# On the density and mean nearest-neighbour distance of crystals of space group P-4m2

For 8 crystals of space group P-4m2, density and mean nearest-neighbour distance were calculated with PET-OMat-S in UPET 0.3.1 and are tabulated below. Unlike the other columns, the mean atomic mass follows from the formula alone. Whether every one of these crystals can be made is not shown by such calculations. Some exist only on paper.

<table>
<tr><th>crystal</th><th>density (g/cm³)</th><th>mean nearest-neighbour distance (Å)</th><th>mean atomic mass (u)</th></tr>
<tr><td>Ti4Ni3P8</td><td>5.03</td><td>2.378</td><td>41</td></tr>
<tr><td>Al2GaBiSb4</td><td>5.08</td><td>2.751</td><td>102</td></tr>
<tr><td>ZrNbO4</td><td>6.09</td><td>2.080</td><td>41</td></tr>
<tr><td>GeSnPbC</td><td>7.07</td><td>2.441</td><td>103</td></tr>
<tr><td>HfSn3O8</td><td>7.78</td><td>2.049</td><td>55</td></tr>
<tr><td>Ti2CoIrSb2</td><td>8.87</td><td>2.589</td><td>98</td></tr>
<tr><td>LuMgIn3Tl3</td><td>9.16</td><td>3.315</td><td>145</td></tr>
<tr><td>Cu7Ag2Pt3</td><td>12.51</td><td>2.639</td><td>104</td></tr>
</table>

A higher mean atomic mass mostly goes with a higher density. One case against the tendency is Al2GaBiSb4 versus HfSn3O8: mean atomic mass 102 u against 55 u, but density 5.08 g/cm³ against 7.78 g/cm³, so the density of Al2GaBiSb4 is lower. Despite heavier atoms, Al2GaBiSb4 is less dense than HfSn3O8, since its volume per atom is 33.490 Å³ compared with 11.792 Å³ for HfSn3O8. Cu7Ag2Pt3 shows the highest density here (12.51 g/cm³), while Ti4Ni3P8 shows the lowest (5.03 g/cm³).